# Computed mean nearest-neighbour distance and Young's modulus, crystals of space group P4/mmm

Scope: 10 crystals of space group P4/mmm. Quantities: mean nearest-neighbour distance and Young's modulus. Method: PW91, run in SIESTA.

| crystal | mean nearest-neighbour distance (Å) | Young's modulus (GPa) |
|---|---|---|
| LuAlIn2 | 3.16 | 78 |
| LuIn2Ge | 3.07 | 61 |
| LuIn2Si | 3.03 | 66 |
| AgAu | 2.92 | 76 |
| Cd2SeS | 2.82 | 87 |
| Al2NiRu | 2.56 | 263 |
| FeCu | 2.52 | 142 |
| ScInN2 | 2.31 | 279 |
| Ba2ZrHfO6 | 2.28 | 243 |
| TaNbC2 | 2.24 | 556 |

- Of all entries, TaNbC2 has the highest Young's modulus (556 GPa). The lowest belongs to LuIn2Ge (61 GPa).
- Crystals with a higher Young's modulus mostly have a smaller mean nearest-neighbour distance.
- Compare LuAlIn2 and LuIn2Si. The Young's modulus is 78 GPa for LuAlIn2 and 66 GPa for LuIn2Si, and the mean nearest-neighbour distance is 3.16 Å for LuAlIn2 and 3.03 Å for LuIn2Si. The crystal with the higher Young's modulus thus has the larger mean nearest-neighbour distance, against the tendency.